## A table of surface energy and mean nearest-neighbour distance for films with (100) faces

We calculated the surface energy and mean nearest-neighbour distance of 10 films with (100) faces with PET-OMAD-S, using UPET 0.3.1, and collected the results in the table below.

\begin{tabular}{lrrrr}
\hline
crystal & crystal structure & film & surface energy (J/m²) & mean nearest-neighbour distance (Å) \\
\hline
Ta5NbC6(100) & C2/m & 4.7 Å & 3.6 & 2.16 \\
Si2CN4(100) & Aea2 & 5.5 Å & 1.3 & 1.46 \\
HfTiO4(100) & C2/m & 15.0 Å & 1.3 & 1.96 \\
Hf3TiNb2N6(100) & C2/m & 6.7 Å & 1.2 & 2.15 \\
CaBe2Ge2(100) & P4/nmm & 6.0 Å & 1.0 & 2.45 \\
FeTeSe(100) & Pmn2\_1 & 3.8 Å & 0.9 & 2.30 \\
Al3As2P(100) & I-4m2 & 10.0 Å & 0.9 & 2.39 \\
Sr2AlPd2(100) & Fdd2 & 10.2 Å & 0.9 & 2.70 \\
InTlS2(100) & I4/mcm & 15.5 Å & 0.2 & 2.67 \\
In2PBr(100) & Pmn2\_1 & 4.1 Å & 0.1 & 2.63 \\
\hline
\end{tabular}

The range of surface energy runs from 0.1 J/m² for In2PBr(100) up to 3.6 J/m² for Ta5NbC6(100). Crystals with a larger mean nearest-neighbour distance tend to have a lower surface energy. CaBe2Ge2(100) and FeTeSe(100) run the other way. The mean nearest-neighbour distance of CaBe2Ge2(100), at 2.45 Å, is larger than the 2.30 Å of FeTeSe(100), yet the surface energy of CaBe2Ge2(100) is higher, at 1.0 J/m² against 0.9 J/m².